Here we look at 21 aluminium-doped crystals. For each of them the table gives the change in volume per atom and distance to the site's neighbours, calculated with PBEsol in GPAW.

\begin{tabular}{lrrrr}
\hline
crystal & crystal structure & defect & change in volume (\%) & mean distance to neighbours (Å) \\
\hline
Cr2CdS4 & spinel & Al-doped, cell of 28 atoms & -2.262 & 2.3058 \\
Zn2CdSeS2 & P3m1 & Al-doped, cell of 24 atoms & -0.354 & 2.3714 \\
Pd & fcc & Al-doped, cell of 27 atoms & -0.318 & 2.7117 \\
GaIr & CsCl type & Al-doped, cell of 32 atoms & -0.155 & 2.6084 \\
Ga3InAs4 & Amm2 & Al-doped, cell of 32 atoms & -0.123 & 2.4715 \\
Ga5SbAs4 & R3m & Al-doped, cell of 30 atoms & -0.015 & 2.4794 \\
SiGe & R3m & Al-doped, +2.4\% biaxial strain in the (0001) plane, cell of 32 atoms & 0.251 & 2.4781 \\
SiGe7 & R3m & Al-doped, cell of 32 atoms & 0.284 & 2.4492 \\
SiGe11 & Cm & Al-doped, cell of 24 atoms & 0.363 & 2.4577 \\
SiGe6 & Cm & Al-doped, cell of 28 atoms & 0.388 & 2.4625 \\
ZnHgSiSe4 & I-4 & Al-doped, cell of 35 atoms & 0.435 & 2.4067 \\
Si11Ge & P3m1 & Al-doped, cell of 48 atoms & 0.477 & 2.4222 \\
Li3Ga2 & R-3m & Al-doped, cell of 35 atoms & 0.479 & 2.8829 \\
Si5SnC6 & P3m1 & Al-doped, cell of 48 atoms & 0.514 & 2.0001 \\
Si2GeSn & P-4m2 & Al-doped, cell of 32 atoms & 0.541 & 2.5451 \\
Si3Ge4Sn3 & Cm & Al-doped, cell of 30 atoms & 0.560 & 2.5780 \\
SiC & zinc blende & Al-doped, cell of 54 atoms & 0.609 & 1.9799 \\
Si2Ge3Sn & C222 & Al-doped, cell of 24 atoms & 0.895 & 2.4851 \\
SrSi2 & P4\_332 & Al-doped, cell of 24 atoms & 0.909 & 2.4469 \\
MgZn2CdS4 & R3m & Al-doped, cell of 32 atoms & 1.311 & 2.3231 \\
NaBeSb & P6\_3/mmc & Al-doped, −1.6\% biaxial strain in the (0001) plane, cell of 24 atoms & 1.554 & 2.5044 \\
\hline
\end{tabular}

Among the crystals in the table, Al-doped Li3Ga2 has the largest distance to the site's neighbours (2.8829 Å), and Al-doped SiC has the smallest distance to the site's neighbours (1.9799 Å). In this table the distance to the site's neighbours and the change in volume per atom show no clear relation to each other. A similar distance to the site's neighbours does not mean a similar change in volume per atom. Al-doped Cr2CdS4 (2.3058 Å) and Al-doped MgZn2CdS4 (2.3231 Å) show this, with changes in volume per atom of -2.262 % and 1.311 %.